Below are 9 point defects in crystals that contain carbon with their outward shift of the neighbours, density of states near the Fermi level and defect formation energy. We computed them with PBE, using VASP.

```
crystal     crystal structure                                                                     defect  mean outward shift of neighbours (Å)  DOS within 0.4 eV of the Fermi level (states/eV per atom)  defect formation energy (eV)
TiAlC2                   R-3m                                        Al-on-Ti antisite, cell of 28 atoms                                 0.005                                                        0.4                          2.58
HfTi2CN2                 P3m1                                          N-on-C antisite, cell of 24 atoms                                 0.014                                                        0.4                         −1.66
Hf2TiCN2                 Imm2                            C-on-N antisite (site 2 of 2), cell of 30 atoms                                −0.021                                                        0.3                          1.56
Ta3NbSi4C8               P3m1                                  C vacancy (site 1 of 8), cell of 47 atoms                                −0.161                                                        0.3                          1.09
Hf4CN3                  Pm-3m                                          C-on-N antisite, cell of 32 atoms                                −0.021                                                        0.3                          1.32
ZrHfC2                 P4/mmm                                               Hf vacancy, cell of 31 atoms                                 0.111                                                        0.3                          9.04
ZrHfCN                    R3m  N-on-C antisite, +2% biaxial strain in the (0001) plane, cell of 28 atoms                                 0.017                                                        0.3                         −1.51
Hf2CN                    R-3m                                          C-on-N antisite, cell of 28 atoms                                −0.014                                                        0.2                          1.49
Hf7TiC4N4                Pmm2                  N-on-C antisite (next to 4 Hf and 2 Ti), cell of 32 atoms                                 0.013                                                        0.2                         −1.36
```

The Hf vacancy in ZrHfC2 has the highest defect formation energy, at 9.04 eV. The N-on-C antisite in HfTi2CN2 has the lowest defect formation energy, at −1.66 eV. The defect formation energy and the outward shift of the neighbours show no clear relation in this table. Of the crystals, 6 contain nitrogen. Their mean defect formation energy is −0.03 eV, against 4.24 eV for the others. The energies refer to neutral defects. Atoms added or removed come from or go to the pure elements.